Calculated effective hole mass, effective electron mass and minimum direct gap for crystals of space group C2

The table below lists the effective hole mass, effective electron mass and minimum direct gap of 12 crystals of space group C2, calculated with PBE in VASP. The crystal structures used here had been relaxed beforehand with PBEsol. Only the mean atomic mass stands apart from the calculated values, because it is determined by the formula.

| crystal | mean atomic mass (u) | hole mass (mₑ) | electron mass (mₑ) | minimum direct gap (eV) |
|---|---|---|---|---|
| Si2GeSnO8 | 31.3 | 3.40 | 0.58 | 3.417 |
| Si6GeSnO16 | 25.7 | 3.36 | 0.79 | 3.965 |
| Sn3CO8 | 41.3 | 3.11 | 0.33 | 1.810 |
| SiGe3O8 | 31.2 | 2.83 | 0.50 | 3.802 |
| SiSn3O8 | 42.7 | 2.32 | 0.29 | 2.096 |
| Si3CO8 | 18.7 | 2.23 | 0.53 | 5.947 |
| LaYTa2O8 | 59.8 | 2.13 | 1.39 | 4.114 |
| LiAsP3HO10 | 21.0 | 1.22 | 0.85 | 4.518 |
| Cs2Ag2SiGeO6 | 56.5 | 1.16 | 0.42 | 1.701 |
| LiAgP2Se6 | 65.1 | 0.44 | 0.54 | 0.889 |
| Al6SbAs2P3 | 43.9 | 0.29 | 0.29 | 1.173 |
| Zn6Te5Se | 92.4 | 0.20 | 0.09 | 1.222 |

On the whole, crystals with a larger minimum direct gap tend to have a lower mean atomic mass, although the trend is not without exceptions. Looking closely, LaYTa2O8 and Sn3CO8 do not fit the pattern. The minimum direct gap is 4.114 eV for LaYTa2O8 and 1.810 eV for Sn3CO8, while the mean atomic mass is 59.8 u for LaYTa2O8 and 41.3 u for Sn3CO8, so the mean atomic mass of LaYTa2O8 is higher. Among the crystals, 9 contain oxygen. Their minimum direct gap averages 3.486 eV, and that of the others averages 1.095 eV. In the table, Si3CO8 has the largest minimum direct gap and LiAgP2Se6 the smallest, with values of 5.947 eV and 0.889 eV respectively.

Whether all of these crystals can be made is not something calculations of this kind reveal, and some exist only on paper.